The following table covers 13 crystals of two elements and gives their densities as calculated with PBE in VASP. We take the mean atomic mass from the formula. It is not a calculation result.

```
crystal          density (g/cm³)  mean atomic mass (u)
LiF (P4_2/ncm)             1.983                    13
CsSm3 (Pc)                 6.310                   146
GaN (wurtzite)             5.906                    42
Ca2Ge3 (I4_132)            3.052                    60
SiSn4 (P2/m)               6.289                   101
Ga2Si (Pn-3m)              3.509                    56
In5O (R-3m)                6.813                    98
PbB2 (I4/mmm)              7.552                    76
Zr2B3 (Pm-3m)              4.735                    43
Cd4Se3 (P-3m1)             6.276                    98
Y3W (Pm-3n)                7.164                   113
Na16H (Pmm2)               1.012                    22
SiB (Cmmm)                 3.027                    19
```

PbB2 tops the table in density with 7.552 g/cm³. Na16H sits at the bottom with 1.012 g/cm³. Crystals with a higher mean atomic mass mostly have a higher density as well. CsSm3 and PbB2 go the other way. CsSm3 has the higher mean atomic mass, 146 u against 76 u, and still its density is lower, 6.310 g/cm³ against 7.552 g/cm³. With a volume per atom of 38.42 Å³ against 16.77 Å³, the atoms of CsSm3 take up more room than those of PbB2. This makes CsSm3 less dense despite its heavier atoms, since density is mean atomic mass over volume per atom.